Minimum direct gap, ionisation energy and electron affinity of films with (10-10) faces, computed values

The table below lists the minimum direct gap, ionisation energy and electron affinity of 9 films with (10-10) faces, all calculated with r2SCAN in VASP 6.6.1. The calculations start from structures that had already been relaxed with LDA.

| crystal | crystal structure | film | minimum direct gap (eV) | ionisation energy (eV) | electron affinity (eV) |
|---|---|---|---|---|---|
| InN(10-10) | wurtzite | 12.2 Å | 0.35 | 5.1 | 4.78 |
| Ga3SbAs2(10-10) | – | 10 Å, Sb at the surface | 0.73 | 4.3 | 3.82 |
| GeSn(10-10) | wurtzite | 7.4 Å, H-capped | 1.12 | 4.6 | 3.55 |
| Cd3TeSe2(10-10) | – | 11 Å, Te at the surface | 1.18 | 5.2 | 4.03 |
| Al5InSb6(10-10) | P31m | 19.6 Å | 1.40 | 5.0 | 3.87 |
| GaAs(10-10) | – | 10 Å, As at the surface | 1.46 | 5.1 | 3.77 |
| ZnS(10-10) | P6_3mc | 10.8 Å | 1.59 | 5.3 | 3.71 |
| CdSe(10-10) | – | 11 Å, Se at the surface | 1.63 | 5.8 | 4.22 |
| GeS2(10-10) | P3_221 | 11.5 Å | 2.33 | 6.4 | 4.14 |

- There is a general tendency for the minimum direct gap to be larger in crystals whose ionisation energy is higher.
- InN(10-10) and GeSn(10-10) go against this: InN(10-10) has the higher ionisation energy of the two (5.1 eV against 4.6 eV), yet its minimum direct gap is smaller (0.35 eV against 1.12 eV).
- At one end of the range stands GeS2(10-10), whose minimum direct gap of 2.33 eV is the largest in the table, and at the other end InN(10-10), with 0.35 eV.